The table covers 12 indium-doped crystals that contain germanium. Its columns give the change in volume per atom and distance to the site's neighbours, as calculated with GFN1-xTB in tblite.

| crystal | crystal structure | defect | change in volume (%) | mean distance to neighbours (Å) |
|---|---|---|---|---|
| GeC | R3m | In-doped, cell of 30 atoms | 0.9 | 2.2099 |
| SiGe | Cm | In-doped, cell of 30 atoms | 0.7 | 2.6822 |
| Si3Ge | Pmm2 | In-doped, +1% biaxial strain in the (100) plane, cell of 32 atoms | 0.6 | 2.6469 |
| SiGe5 | R3 | In-doped, cell of 24 atoms | 0.5 | 2.7025 |
| SiGe3 | P3m1 | In-doped, cell of 32 atoms | 0.3 | 2.6772 |
| Si3Ge11 | R3m | In-doped, cell of 42 atoms | 0.2 | 2.7037 |
| Ge | P6_3/mmc | In-doped, −2% biaxial strain in the (0001) plane, cell of 36 atoms | 0.2 | 2.6821 |
| Si5GeSn2 | Pm | In-doped, cell of 32 atoms | −0.1 | 2.7123 |
| SiGe2Sn | P-4m2 | In-doped, cell of 32 atoms | −0.5 | 2.6849 |
| Si2Ge3Sn | I-4m2 | In-doped, cell of 30 atoms | −0.6 | 2.6809 |
| Si3Ge2SnC2 | P3m1 | In-doped, cell of 32 atoms | −1.1 | 2.2402 |
| Ge5Sn | P3m1 | In-doped, cell of 24 atoms | −1.4 | 2.6728 |

Among these crystals, the distance to the site's neighbours is largest for In-doped Si5GeSn2 and smallest for In-doped GeC. The values are 2.7123 Å and 2.2099 Å. In this table, the distance to the site's neighbours and the change in volume per atom show no clear relation. A similar distance to the site's neighbours does not mean a similar change in volume per atom. In-doped SiGe and In-doped Si2Ge3Sn have a distance to the site's neighbours of 2.6822 Å and 2.6809 Å, but a change in volume per atom of 0.7 % and −0.6 %.